Calculated distance to the site's neighbours and change in volume per atom of point defects in crystals that contain tellurium

This table collects the calculated distance to the site's neighbours and change in volume per atom of 11 point defects in crystals that contain tellurium. CP2K serves for all calculations, which use PBE+D3(BJ).

| crystal | crystal structure | defect | mean distance to neighbours (Å) | change in volume (%) |
|---|---|---|---|---|
| BiSbTe3 | Cm | 16.7% As | 2.808 | −4.604 |
| Te | P4/mmm | 3.12% Se | 3.097 | −1.019 |
| Bi2TeSe2 | R-3m | 7.14% As | 2.858 | −0.581 |
| Sb2TeSe2 | R3m | 25% Bi, +2% biaxial strain in the (0001) plane | 3.021 | −0.574 |
| AlCuTe2 | I-42d | Zn-doped, cell of 32 atoms | 2.635 | −0.200 |
| CdTe | P3_121 | Sb-doped, cell of 24 atoms | 2.788 | −0.084 |
| ZnCd2HgTe4 | I-4 | Ga-doped, cell of 32 atoms | 2.782 | −0.053 |
| Cd4TeSe2S | P3m1 | Hg-doped, cell of 32 atoms | 2.664 | 0.224 |
| In2TeSe | R3m | I-doped, cell of 28 atoms | 3.055 | 1.900 |
| ZnTe | zinc blende | 12.5% Al | 2.695 | 2.479 |
| Sb2Te2Se | R-3m | 14.3% I | 3.239 | 2.499 |

Sb2Te2Se with 14.3% I has the largest change in volume per atom in the table (2.499 %), and BiSbTe3 with 16.7% As has the smallest change in volume per atom (−4.604 %). No systematic connection between change in volume per atom and distance to the site's neighbours appears in these data. With almost equal change in volume per atom, 2.479 % for ZnTe with 12.5% Al and 2.499 % for Sb2Te2Se with 14.3% I, the two crystals still differ clearly in distance to the site's neighbours: 2.695 Å against 3.239 Å.